# Crystals that contain cobalt, calculated density and volume per atom

This entry records density and volume per atom for 14 crystals that contain cobalt. None of the values are measured: each comes from a WC calculation in SIESTA.

| crystal | density (g/cm³) | volume per atom (Å³) |
|---|---|---|
| CoPd (P4/mmm) | 10.76 | 12.76 |
| CoRu3 (Imm2) | 11.81 | 12.73 |
| Rb2Co3S4 (Fmmm) | 4.15 | 21.18 |
| TaCo6W (P4/mmm) | 13.04 | 11.44 |
| MnCo2 (CdI2 type) | 9.50 | 10.07 |
| CoNi3B4 (Pm) | 7.33 | 7.88 |
| NbMnAlCo (F-43m) | 7.55 | 12.86 |
| Ti2Co (antifluorite) | 5.47 | 15.66 |
| TaCo6Mo (P4/mmm) | 11.48 | 11.40 |
| FeCo3 (Cu3Au type) | 8.99 | 10.74 |
| Co4RuSi10 (C2/m) | 5.25 | 13.03 |
| CoNi3Si8 (Cmmm) | 4.92 | 12.94 |
| Co3Ru2Si10 (I4/mmm) | 5.38 | 13.56 |
| Al13CdCo2 (Amm2) | 3.74 | 16.13 |

The volume per atom is largest for Rb2Co3S4 (21.18 Å³) and smallest for CoNi3B4 (7.88 Å³). Where the density is higher, the volume per atom is mostly smaller, though not in every case. CoRu3 goes against this: its density is higher than that of CoNi3B4 (11.81 g/cm³ against 7.33 g/cm³), yet its volume per atom is larger (12.73 Å³ against 7.88 Å³). Although CoRu3 has more volume per atom than CoNi3B4, it comes out denser. The reason is the mean atomic mass: 90.54 u for CoRu3 against 34.78 u for CoNi3B4.